### Mean nearest-neighbour distance, formation energy and density for a set of crystals of space group P4/mmm

For 10 crystals of space group P4/mmm, the mean nearest-neighbour distance, formation energy and density were calculated with r2SCAN, using VASP 6.6.1, and the results are collected in the following table. Unlike the other columns, the mean atomic mass is obtained from the formula alone and was not calculated.

```
crystal     mean nearest-neighbour distance (Å)  formation energy (eV/atom)  mean atomic mass (u)  density (g/cm³)
MnFePt6                                    2.74                     -0.4162                160.16            17.91
HfPbSO2                                    2.32                     -2.2558                 89.95             8.67
HfWO4                                      2.14                     -2.6664                 71.05            11.49
ZrNb2Pb3O9                                 2.20                     -2.3792                 69.51             8.41
Ba2LuCu3O6                                 2.07                     -2.1384                 61.36             6.99
TiNbAl2                                    2.82                     -0.4092                 48.68             4.95
Al2NiCu                                    2.50                     -0.4819                 44.05             5.97
TiAl2PbO6                                  1.97                     -2.4735                 40.50             6.75
Ca2NbSnO6                                  2.17                     -2.6332                 38.78             4.96
Na2TiMoO6                                  2.03                     -2.4991                 28.58             4.13
```

On the whole, a higher formation energy is accompanied by a larger mean nearest-neighbour distance, though some exceptions occur. If TiAl2PbO6 is compared with HfWO4, the tendency is seen to be reversed. The formation energy of TiAl2PbO6 (-2.4735 eV/atom) is higher than that of HfWO4 (-2.6664 eV/atom), whereas its mean nearest-neighbour distance (1.97 Å) is smaller than that of HfWO4 (2.14 Å).